**Overview of substitution energy, distance to the site's neighbours and change in volume per atom in germanium-doped crystals that contain phosphorus**

VASP calculations at the PBEsol level provide the substitution energy, distance to the site's neighbours and change in volume per atom listed here for 11 germanium-doped crystals that contain phosphorus.

```
crystal      crystal structure                      defect  substitution energy (eV)  mean distance to neighbours (Å)  change in volume (%)
MoPO5                     P4/n  Ge-doped, cell of 28 atoms                      2.25                            1.737                  1.59
AlInP2                     R3m  Ge-doped, cell of 28 atoms                      1.88                            2.491                  0.86
BP                    wurtzite  Ge-doped, cell of 36 atoms                      1.99                            2.051                  0.76
Al2Ga4As3P3               P3m1  Ge-doped, cell of 36 atoms                      1.56                            2.433                  0.69
Ga6AsP5                   P3m1  Ge-doped, cell of 36 atoms                      1.50                            2.403                  0.67
Al4InAs2P3                Imm2  Ge-doped, cell of 30 atoms                      1.81                            2.419                  0.22
Ga3As2P                     Cm  Ge-doped, cell of 24 atoms                      1.09                            2.423                  0.06
Nb6As5P                     C2  Ge-doped, cell of 36 atoms                      0.90                            2.625                  0.02
In5As2P3                   R3m  Ge-doped, cell of 30 atoms                      1.16                            2.580                  0.01
GaBP2                     P3m1  Ge-doped, cell of 36 atoms                      1.12                            2.281                 -0.05
InBP2                      R3m  Ge-doped, cell of 28 atoms                     -0.20                            2.335                 -2.04
```

As a rule, a larger change in volume per atom goes with a higher substitution energy in this table, though not in every case. Against the tendency, Ge-doped Ga3As2P has a larger change in volume per atom than Ge-doped In5As2P3 (0.06 % against 0.01 %) and still a substitution energy that is lower, 1.09 eV against 1.16 eV.